# Surface energy, mean nearest-neighbour distance and density of states near the Fermi level of films that contain tin

Here are 12 films that contain tin. Their surface energy, mean nearest-neighbour distance and density of states near the Fermi level were calculated with PBE in the unnamed plane-wave code.

```
crystal           crystal structure    film  surface energy (J/m²)  mean nearest-neighbour distance (Å)  DOS within 0.2 eV of the Fermi level (states/eV per atom)
Cd2Ni3Sn2(001)                 C2/m   4.9 Å                  0.778                                 2.57                                                       0.74
Ni3Sn2(001)                    Pnma  12.3 Å                  1.113                                 2.54                                                       0.67
LaNi2SiSn(100)                 I4mm   8.5 Å                  1.137                                 2.44                                                       0.66
NiRuSiSn(100)                Pmn2_1   5.5 Å                  1.623                                 2.36                                                       0.60
AuSn(10-10)               NiAs type  11.5 Å                  0.540                                 2.84                                                       0.52
Zr2SnC(11-20)              P6_3/mmc   8.4 Å                  1.863                                 2.43                                                       0.51
CuAuSnBi(11-20)                P3m1   8.9 Å                  0.547                                 2.70                                                       0.47
CuPd3Sn4(10-10)               P-3m1  10.7 Å                  0.819                                 2.71                                                       0.41
TaSi2SnC2(11-20)               P3m1   7.8 Å                  1.481                                 2.03                                                       0.34
Ag3Sn(100)                     Pmmn   7.3 Å                  0.597                                 2.98                                                       0.32
PtSi2SnC2(010)                 Imm2   4.8 Å                  1.586                                 1.98                                                       0.31
Au9HgSn2(100)                    C2   8.8 Å                  0.421                                 2.80                                                       0.31
```

A higher surface energy usually goes with a smaller mean nearest-neighbour distance. Zr2SnC(11-20) and TaSi2SnC2(11-20) go against this: Zr2SnC(11-20) has the higher surface energy (1.863 J/m² vs 1.481 J/m²), yet its mean nearest-neighbour distance is larger (2.43 Å vs 2.03 Å).